## Calculated surface energy and mean nearest-neighbour distance of films with (010) faces

We begin with a table of 12 films with (010) faces, giving the surface energy and mean nearest-neighbour distance of each as calculated with PET-MAD-S 1.6+D3(BJ) in the program UPET.

| crystal | crystal structure | film | surface energy (J/m²) | mean nearest-neighbour distance (Å) |
|---|---|---|---|---|
| CsGeBr2Cl(010) | Cm | 8.0 Å | 0.169 | 2.6699 |
| CdHg4TeSe4(010) | Imm2 | 4.5 Å | 0.290 | 2.6076 |
| ZnCd2Te3(010) | Imm2 | 20.2 Å | 0.411 | 2.6892 |
| Cd5HgS6(010) | Cm | 12.6 Å | 0.569 | 2.4858 |
| AlGa2Sb2As(010) | Imm2 | 8.6 Å | 0.737 | 2.5384 |
| Al2In2As3P(010) | Cm | 8.2 Å | 0.841 | 2.4384 |
| ZrHfSe4(010) | P2_1/m | 7.9 Å | 0.969 | 2.5570 |
| LaAs2(010) | P2_1/c | 13.7 Å | 0.972 | 2.6552 |
| Al2In2AsN3(010) | Cm | 7.0 Å | 1.069 | 1.9783 |
| Sc4AlInN6(010) | Cmmm | 20.2 Å | 1.492 | 2.1377 |
| ScInN2(010) | Pna2_1 | 7.0 Å | 1.801 | 2.0590 |
| CoP2(010) | P2_1/c | 5.5 Å | 1.976 | 2.1570 |

Looking down the mean nearest-neighbour distance column, the values run from 1.9783 Å for Al2In2AsN3(010) up to 2.6892 Å for ZnCd2Te3(010). The mean nearest-neighbour distance and the surface energy broadly move in opposite directions: the crystals with a larger mean nearest-neighbour distance are, for the most part, those with a lower surface energy. Compare LaAs2(010) with Cd5HgS6(010). The mean nearest-neighbour distance of LaAs2(010) is larger (2.6552 Å against 2.4858 Å), while its surface energy is higher (0.972 J/m² against 0.569 J/m²).